The table lists the Young's modulus, minimum optical phonon frequency and transverse speed of sound of 8 crystals of space group Fm-3m, calculated with PBEsol in the unnamed plane-wave code.

\begin{tabular}{lrrr}
\hline
crystal & Young's modulus (GPa) & min. optical phonon at Γ (cm⁻¹) & transverse speed of sound (km/s) \\
\hline
ThB12 & 491.77 & 253 & 6.18 \\
Ni7Pd & 261.90 & 126 & 3.21 \\
KBaTa2O6 & 290.07 & 126 & 3.78 \\
Ba2TiMoO6 & 272.02 & 126 & 4.01 \\
YCd3 & 70.87 & 99 & 1.82 \\
CoPt7 & 242.38 & 76 & 2.10 \\
AlPd7 & 168.67 & 65 & 2.36 \\
MnZnF6 & 96.06 & -71 & 3.19 \\
\hline
\end{tabular}

A higher minimum optical phonon frequency usually goes with a higher Young's modulus in this set. The trend fails for YCd3 against AlPd7: YCd3 leads in minimum optical phonon frequency (99 cm⁻¹ against 65 cm⁻¹), but its Young's modulus is lower (70.87 GPa against 168.67 GPa). At 253 cm⁻¹, the minimum optical phonon frequency of ThB12 is the highest in the set. MnZnF6 has the lowest, -71 cm⁻¹. A negative frequency in the phonon table stands for an imaginary frequency. An imaginary mode means the structure is not stable in this form.